VASP 6.6.1 calculations with HSE06+D3 gave the density and mean nearest-neighbour distance of the 9 crystals that contain scandium tabulated below.

| crystal | density (g/cm³) | mean nearest-neighbour distance (Å) |
|---|---|---|
| ScNbF8 (Amm2) | 4.0 | 1.9440 |
| ScSiS3 (P-31m) | 2.6 | 2.2305 |
| ScSiSe3 (P-31m) | 4.1 | 2.3635 |
| MgSc2Se4 (R-3m) | 3.7 | 2.5412 |
| Mg2Sc2Te2S3 (P-3m1) | 3.5 | 2.5487 |
| ScSiTe3 (P-31m) | 4.9 | 2.5509 |
| Sc2Sb2Te3Se3 (Pm) | 5.6 | 2.7076 |
| Sc2Te2S (R-3m) | 4.8 | 2.7814 |
| Sc3SbTe4Se2 (Pm) | 5.4 | 2.7840 |

As a rule, the mean nearest-neighbour distance is larger where the density is higher. ScNbF8 is an exception: its density is higher than that of Mg2Sc2Te2S3 (4.0 g/cm³ against 3.5 g/cm³), yet its mean nearest-neighbour distance is smaller (1.9440 Å against 2.5487 Å). Crystals that contain tellurium (5 in the table) average 4.8 g/cm³ in density, the remaining ones 3.6 g/cm³.